# Films with (001) faces: electron affinity, minimum direct gap and ionisation energy

Here we collect calculated values of the electron affinity, minimum direct gap and ionisation energy for 10 films with (001) faces. Every value comes from PBEsol calculations run in Quantum ESPRESSO.

```
crystal        crystal structure                     film  electron affinity (eV)  minimum direct gap (eV)  ionisation energy (eV)
ZrS2(001)                 P2_1/c                    6.2 Å                   5.209                    1.212                    6.42
PbS(001)               rock salt                   14.8 Å                   3.613                    0.676                    4.29
MgSnS2(001)                    –  10 Å, Sn at the surface                   3.660                    0.624                    4.28
MgTa2O6(001)            P4_2/mnm                    9.2 Å                   4.921                    2.644                    7.57
GeO2(001)               P4_12_12                   10.8 Å                   5.919                    2.146                    8.06
HfSO(001)                  P2_13                   11.3 Å                   2.918                    2.151                    5.06
KTcO4(001)                I4_1/a                    6.3 Å                   4.102                    3.489                    7.59
BaS2(001)                   Cmcm                   15.0 Å                   3.019                    1.542                    3.81
Sc3Al2N5(001)               Immm                    7.6 Å                   2.894                    0.281                    3.17
TiGeO4(001)               P2_1/c                    9.8 Å                   4.816                    2.007                    6.82
```

The largest minimum direct gap in the table belongs to KTcO4(001), at 3.489 eV, and the smallest to Sc3Al2N5(001), at 0.281 eV. The ionisation energy and the minimum direct gap tend to rise together: a higher ionisation energy mostly goes with a larger minimum direct gap.

Compare PbS(001) with BaS2(001). The ionisation energy is 4.29 eV for PbS(001) and 3.81 eV for BaS2(001), so PbS(001) has the higher ionisation energy, but its minimum direct gap is smaller: 0.676 eV against 1.542 eV. The 5 crystals that contain oxygen have a mean minimum direct gap of 2.487 eV, the others a mean of 0.867 eV.